### Calculated maximum atomic spin moment, degree of spin polarisation near the Fermi level and maximum zone-centre phonon frequency without LO shift of crystals that contain iron

Listed here are 6 crystals that contain iron together with their maximum atomic spin moment, degree of spin polarisation near the Fermi level and maximum zone-centre phonon frequency without LO shift, each obtained from an LDA calculation in Quantum ESPRESSO.

\begin{tabular}{lrrrr}
\hline
crystal & structure & max. spin moment of an atom (μB) & degree of spin polarisation (\%) & max. phonon at Γ, no LO shift (cm⁻¹) \\
\hline
FeCo2Si & Heusler & 2.564 & 63.16 & 335.81 \\
MnFe & CsCl type & 1.649 & 48.58 & 247.10 \\
FePd & CsCl type & 2.959 & 85.08 & 187.04 \\
FePt & CsCl type & 2.893 & 82.33 & 170.11 \\
FeNi & CsCl type & 2.592 & 79.84 & 216.15 \\
FeCo & CsCl type & 2.622 & 62.14 & 249.39 \\
\hline
\end{tabular}

Of all entries, FePt has the lowest maximum zone-centre phonon frequency without LO shift at 170.11 cm⁻¹, and FeCo2Si the highest at 335.81 cm⁻¹. Crystals with a higher maximum zone-centre phonon frequency without LO shift mostly have a lower degree of spin polarisation near the Fermi level. Not every pair follows the pattern. For FeCo2Si and MnFe, the maximum zone-centre phonon frequencies without LO shift are 335.81 cm⁻¹ and 247.10 cm⁻¹, so FeCo2Si has the higher maximum zone-centre phonon frequency without LO shift, yet the degrees of spin polarisation near the Fermi level are 63.16 % and 48.58 %, and the degree of spin polarisation near the Fermi level of FeCo2Si is the higher one. Moving one element down its group gives the series FeNi 216.15 cm⁻¹, FePd 187.04 cm⁻¹, FePt 170.11 cm⁻¹, and along it the maximum zone-centre phonon frequency without LO shift drops with each step.